### Computed values: density, band gap and lattice parameter a of crystals of space group P-3m1 that contain gallium

The table covers 6 crystals of space group P-3m1 that contain gallium. Its columns give the density, band gap and lattice parameter a, computed with PBE+D3(BJ) in CP2K 2026.2. Bear in mind that the mean atomic mass is not a computed value. The formula fixes it.

```
crystal    density (g/cm³)  band gap (eV)  a (Å)  mean atomic mass (u)
AlGaCu2O4             5.61          1.054  2.923                    36
Ga2SeS                4.52          1.052  3.693                    63
Ga2TeSe               5.19          0.458  3.940                    87
GaInCu2O4             6.14          0.152  3.167                    47
LaAl2Ga2              4.93          0.000  4.269                    66
AlGaIn2O4             6.49          0.000  2.966                    49
```

The lattice parameter a ranges from 2.923 Å for AlGaCu2O4 to 4.269 Å for LaAl2Ga2. Here mean atomic mass and lattice parameter a mostly rise together. A higher mean atomic mass usually comes with a larger lattice parameter a. Compare Ga2TeSe and LaAl2Ga2. Ga2TeSe has the higher mean atomic mass, 87 u against 66 u. But its lattice parameter a, 3.940 Å, is smaller than the 4.269 Å of LaAl2Ga2.